Crystals that contain rhenium: maximum atomic spin moment and volume per atom

This table collects 19 crystals that contain rhenium together with their maximum atomic spin moment and volume per atom. The values come from calculations with PBE+D3(BJ), run in VASP. Keep in mind that calculations like these don't tell us whether all of these crystals can actually be made. Some of them exist only on paper.

| crystal | structure | max. spin moment of an atom (μB) | volume per atom (Å³) |
|---|---|---|---|
| ZrReS4 | P-6m2 | 0.000 | 19.356 |
| Pt2Re2SeS7 | P3m1 | 0.110 | 17.986 |
| VRe3Se3S5 | P3m1 | 0.114 | 17.404 |
| Re3WSe4S4 | P-6m2 | 0.183 | 18.044 |
| ReMoSe4 | P-6m2 | 0.195 | 19.424 |
| NbReSe3S | P3m1 | 0.196 | 19.616 |
| ReMo3S8 | P-6m2 | 0.221 | 17.142 |
| TaReSe3S | P3m1 | 0.236 | 19.777 |
| TiReSe3S | P3m1 | 0.255 | 19.672 |
| NbRe3Se4S4 | P3m1 | 0.292 | 18.672 |
| ReSnTe2S2 | P-6m2 | 0.361 | 22.811 |
| TaRe3Te2S6 | P-6m2 | 0.365 | 18.982 |
| NbReMo2S8 | P3m1 | 0.366 | 17.502 |
| TiReS4 | P-3m1 | 0.373 | 17.742 |
| ReMo2S6 | P3m1 | 0.403 | 17.143 |
| ReW3Se3S5 | P3m1 | 0.455 | 18.304 |
| Re4Te3Se2S3 | P3m1 | 0.460 | 19.834 |
| NbReW2Se8 | P3m1 | 0.461 | 20.037 |
| VReS4 | P-3m1 | 0.526 | 16.383 |

The maximum atomic spin moment runs from 0.000 μB for ZrReS4 up to 0.526 μB for VReS4. If you compare the volume per atom with the maximum atomic spin moment, no clear pattern shows up in this table. The volume per atom is almost equal for NbReSe3S (19.616 Å³) and Re4Te3Se2S3 (19.834 Å³). Their maximum atomic spin moment, however, differs clearly, with 0.196 μB for NbReSe3S and 0.460 μB for Re4Te3Se2S3.